## Density of states near the Fermi level, maximum shift of a host atom and defect formation energy computed for a set of point defects in crystals that contain aluminium

For this entry we calculated the density of states near the Fermi level, maximum shift of a host atom and defect formation energy of 6 point defects in crystals that contain aluminium, using PBEsol as implemented in Quantum ESPRESSO.

```
crystal	crystal structure	defect	DOS within 0.4 eV of the Fermi level (states/eV per atom)	max. shift of a host atom (Å)	defect formation energy (eV)
LiAl	R-3m	Al vacancy, +2% biaxial strain in the (111) plane, cell of 31 atoms	0.2	0.53	0.6
ScAl2	cubic Laves	C interstitial, cell of 25 atoms	0.5	0.31	1.7
Al2CuRh	Pmm2	Rh-on-Al antisite (next to 6 Cu and 2 Rh), cell of 24 atoms	0.4	0.22	0.1
Zr2AlC	P6_3/mmc	Zr-on-Al antisite, cell of 32 atoms	0.5	0.09	0.9
AlPd	CsCl type	Pd vacancy, cell of 31 atoms	0.3	0.07	0.1
AlPtMo6	Pm-3	Pt vacancy, cell of 31 atoms	0.7	0.05	4.4
```

Where the density of states near the Fermi level is higher, the defect formation energy is usually higher too. An exception to watch for is the Rh-on-Al antisite in Al2CuRh. Its density of states near the Fermi level of 0.4 states/eV per atom is above the 0.2 states/eV per atom of the Al vacancy in LiAl, and still its defect formation energy (0.1 eV) is lower than that of the Al vacancy in LiAl (0.6 eV).

Defects are neutral throughout, and each energy is for atoms exchanged with the pure elements.